Calculated shear modulus and elastic constant C33 of crystals of space group P3m1

We consider 13 crystals of space group P3m1. Their shear modulus and elastic constant C33, given in the table, are results of MACE-MPA-0 calculations carried out in MACE.

| crystal | shear modulus (GPa) | C33 (GPa) |
|---|---|---|
| GaInN2 | 62.0 | 278.9 |
| TiNbMo2N4 | 179.0 | 743.7 |
| SrCdSnH2 | 21.1 | 44.9 |
| AlGa5SbAs5 | 29.8 | 132.2 |
| Co3Ni4Cu | 84.2 | 345.5 |
| ZrHf2C2N | 186.6 | 492.0 |
| ZnHgSe2 | 16.3 | 92.3 |
| Si20SnC3 | 34.1 | 154.7 |
| Al7Co4Cu3 | 51.5 | 247.5 |
| Mg3Cd5SeS7 | 15.1 | 82.2 |
| Ga2InAsN2 | 37.7 | 160.5 |
| InBPN | 38.6 | 190.2 |
| HfTa4NbC2N4 | 120.0 | 569.6 |

The highest elastic constant C33 in the table belongs to TiNbMo2N4 (743.7 GPa), the lowest to SrCdSnH2 (44.9 GPa). A higher shear modulus is generally accompanied by a higher elastic constant C33 in this table.

The tendency does not hold in every case. Compare SrCdSnH2 and ZnHgSe2: the former has the higher shear modulus (21.1 GPa against 16.3 GPa), but its elastic constant C33 is lower (44.9 GPa against 92.3 GPa). If we separate the 6 crystals that contain nitrogen from the rest, we find a mean elastic constant C33 of 405.8 GPa for them and of 157.0 GPa for the others.